## Crystals of three elements: mean nearest-neighbour distance, density of states near the Fermi level and density

Calculations with PBEsol+D3(BJ) in GPAW gave the mean nearest-neighbour distance, density of states near the Fermi level and density of 7 crystals of three elements, which are listed in the table.

| crystal | mean nearest-neighbour distance (Å) | DOS within 0.2 eV of the Fermi level (states/eV per atom) | density (g/cm³) |
|---|---|---|---|
| InBP2 (R3m) | 2.10 | 0.147 | 4.51 |
| Ag2AuSb (P-6m2) | 2.85 | 0.330 | 12.10 |
| GaInSe2 (P4/mmm) | 2.77 | 0.373 | 6.60 |
| InAg2Au (P-6m2) | 2.85 | 0.234 | 12.59 |
| NaInH4 (R-3m) | 2.02 | 0.111 | 3.70 |
| SrLiO2 (P4/mmm) | 2.10 | 0.846 | 4.11 |
| CeCu2Si2 (I4/mmm) | 2.48 | 1.092 | 7.02 |

At the two ends of the range of density stood InAg2Au with 12.59 g/cm³ and NaInH4 with 3.70 g/cm³. A higher density tended to go with a larger mean nearest-neighbour distance in this table. An example that did not follow was CeCu2Si2 against GaInSe2. The density was 7.02 g/cm³ for CeCu2Si2 and 6.60 g/cm³ for GaInSe2, yet the mean nearest-neighbour distance of CeCu2Si2 (2.48 Å) was smaller than that of GaInSe2 (2.77 Å).